Results for crystals of space group Pbcm: formation energy, maximum atomic spin moment and volume per atom

For 12 crystals of space group Pbcm, the formation energy, maximum atomic spin moment and volume per atom were calculated with PBE using VASP, and the results are given below. The mean atomic mass listed in the table follows from the formula of each crystal rather than from the computed results.

| crystal | formation energy (eV/atom) | mean atomic mass (u) | max. spin moment of an atom (μB) | volume per atom (Å³) |
|---|---|---|---|---|
| RbKVSb | 0.128 | 74.3 | 2.66 | 38.5 |
| LaVBi3 | -0.347 | 163.4 | 1.73 | 28.6 |
| Sr3Cr2Ge2 | -0.045 | 73.2 | 3.64 | 27.8 |
| La3Ga2Co2 | -0.397 | 96.3 | 0.00 | 22.4 |
| CaVPd | -0.117 | 65.8 | 1.65 | 21.1 |
| Lu3Ni2Sn2 | -0.600 | 125.7 | 0.00 | 21.0 |
| Y3Co2Ge2 | -0.626 | 75.7 | 0.00 | 19.5 |
| Y3Co2Si2 | -0.652 | 63.0 | 0.00 | 18.9 |
| HfCo2Ge2 | -0.452 | 88.3 | 0.00 | 14.1 |
| TaMn2Si2 | -0.483 | 69.4 | 1.64 | 12.9 |
| VFeCoSi2 | -0.475 | 44.4 | 1.03 | 11.8 |
| VFe2P2 | -0.548 | 44.9 | 0.88 | 11.3 |

A tendency is seen for the maximum atomic spin moment to be larger where the formation energy is higher. One deviation is found for La3Ga2Co2 and TaMn2Si2. The formation energy is -0.397 eV/atom for La3Ga2Co2 and -0.483 eV/atom for TaMn2Si2, while the maximum atomic spin moment is 0.00 μB and 1.64 μB, so the maximum atomic spin moment of La3Ga2Co2 is smaller despite its higher formation energy. Of the crystals listed, 5 contain cobalt. Their mean maximum atomic spin moment is 0.21 μB, against 1.74 μB for the remaining entries. Calculated volumes are usually slightly overestimated by PBE, and the densities are slightly underestimated as a result.